The table below contains 14 crystals of four elements, together with their band gaps as calculated in VASP with mBJ. Prior to the calculations, each crystal structure had been relaxed with r2SCAN. Unlike the other columns, the mean atomic mass is not calculated but taken from the formula.

```
crystal      structure  mean atomic mass (u)  band gap (eV)
K2AgSbCl6        Fm-3m                    52            2.1
CdAg2GeSe4       I-42m                    90            0.9
LaY2AlO6            R3                    44            4.9
Y3Sc2GaN6         P2/m                    43            1.3
Al3GaIn2As6         Cm                    69            1.5
LuScIn2N4         P2/m                    63            2.7
Ti2SnPbO6         Amm2                    52            2.0
BaCaHf2O6         I4mm                    63            5.1
ScNb2AlO8         C222                    32            2.6
K6Au2Si5Ge3         Pm                    62            1.2
GaIn5Sb3As3         Cm                   103            0.0
AlGa3PN3            Pm                    39            0.8
Cs2TeI3Cl3        Fmm2                    98            2.1
Ba3HfSn2O9       P-3m1                    65            3.9
```

No clear connection between the band gap and the mean atomic mass can be seen among these crystals. Averaged over the 5 crystals that contain oxygen, the band gap is 3.7 eV. For the remaining crystals the mean is 1.4 eV. Of all crystals listed, BaCaHf2O6 has the largest band gap (5.1 eV), while GaIn5Sb3As3 has the smallest (0.0 eV).